### Mean nearest-neighbour distance and formation energy of crystals that contain tantalum

This table holds calculated mean nearest-neighbour distance and formation energy for 10 crystals that contain tantalum. The method is RPBE, and the program is VASP. The column with the mean atomic mass needs no calculation. The formula fixes it.

| crystal | structure | mean nearest-neighbour distance (Å) | mean atomic mass (u) | formation energy (eV/atom) |
|---|---|---|---|---|
| Ti2TaAl5 | P4/mmm | 2.81 | 51.4 | −0.3490 |
| TaNbP2 | P-6 | 2.46 | 84.0 | −0.3971 |
| Ta3WC2 | P3m1 | 2.18 | 125.1 | −0.5091 |
| Ta3NbC2 | P3m1 | 2.21 | 110.0 | −0.6300 |
| Cs2TaVS6 | Fm-3m | 2.65 | 69.0 | −0.6627 |
| HfTaC2 | P-6m2 | 2.27 | 95.9 | −0.6784 |
| Cs2TaNbS6 | Fm-3m | 2.70 | 73.2 | −0.8126 |
| TaVN2 | Pmm2 | 2.16 | 65.0 | −0.9339 |
| Ta3Nb2VN6 | P3 | 2.07 | 72.0 | −0.9556 |
| TaNbN2 | P-6 | 2.10 | 75.5 | −0.9560 |

The formation energy ranges from −0.9560 eV/atom for TaNbN2 up to −0.3490 eV/atom for Ti2TaAl5. Crystals with a higher formation energy mostly have a larger mean nearest-neighbour distance too. Compare Ta3WC2 and Cs2TaNbS6. The formation energy of Ta3WC2 is higher, −0.5091 eV/atom against −0.8126 eV/atom, but its mean nearest-neighbour distance is smaller: 2.18 Å against 2.70 Å. If we group by whether the crystals contain nitrogen, the 3 that do average −0.9485 eV/atom in formation energy, and the others −0.5770 eV/atom.